Below: band gap, formation energy and density for 8 crystals that contain scandium, as calculated with HSE06 in VASP 6.6.1.

```
crystal,structure,band gap (eV),formation energy (eV/atom),density (g/cm³)
ScAuSe2,R-3m,1.79,-1.231,6.3
ScAg2BiS4,P2/m,1.63,-0.798,5.9
YSc2InN4,P4mm,1.41,-1.428,5.8
ScAgO2,R-3m,3.56,-2.433,5.5
Sc2AlInN4,P4mm,1.28,-1.220,5.4
ScAg2AsS4,P2/m,0.84,-0.697,5.0
ScAlO3,R-3c,5.80,-3.372,4.2
NaScS2,R-3m,2.75,-1.937,2.7
```

ScAg2AsS4 came out with the highest formation energy (-0.697 eV/atom), while ScAlO3 had the lowest formation energy (-3.372 eV/atom). A larger band gap tended to go with a lower formation energy in this table. One case ran the other way: ScAuSe2, with the larger band gap (1.79 eV against 1.41 eV for YSc2InN4), had a formation energy of -1.231 eV/atom, higher than the -1.428 eV/atom of YSc2InN4. Averaged over the 3 crystals that contain sulfur, the formation energy was -1.144 eV/atom, against -1.937 eV/atom for the rest.